# Crystals of the NiAs type, with calculated density and volume per atom

Below are 19 crystals of the NiAs type. For each, the table gives density and volume per atom as calculated with PBE in the unnamed code.

| crystal | density (g/cm³) | volume per atom (Å³) |
|---|---|---|
| BaTe | 5.0 | 43.8 |
| SnTe | 6.1 | 33.6 |
| HgTe | 9.2 | 29.5 |
| AgCl | 5.4 | 21.9 |
| SrOs | 10.8 | 21.4 |
| LiBr | 3.5 | 20.9 |
| PbO | 10.3 | 18.0 |
| LiCl | 2.1 | 17.1 |
| CuW | 12.5 | 16.5 |
| MnAs | 6.8 | 15.9 |
| GdN | 9.0 | 15.8 |
| ReP | 11.7 | 15.5 |
| HfH | 12.6 | 11.9 |
| PtB | 14.4 | 11.8 |
| TaN | 14.8 | 10.9 |
| WC | 15.3 | 10.6 |
| ZnO | 6.6 | 10.3 |
| BeH | 1.5 | 5.6 |
| BN | 3.8 | 5.4 |

Volume per atom ranges from 5.4 Å³ for BN to 43.8 Å³ for BaTe. In this table, volume per atom and density show no clear relation. Density (g/cm³) = 1.6605 × mean atomic mass (u) / volume per atom (Å³). Split the table by whether the crystals contain tellurium. The 3 that do have a mean volume per atom of 35.6 Å³. The others average 14.3 Å³.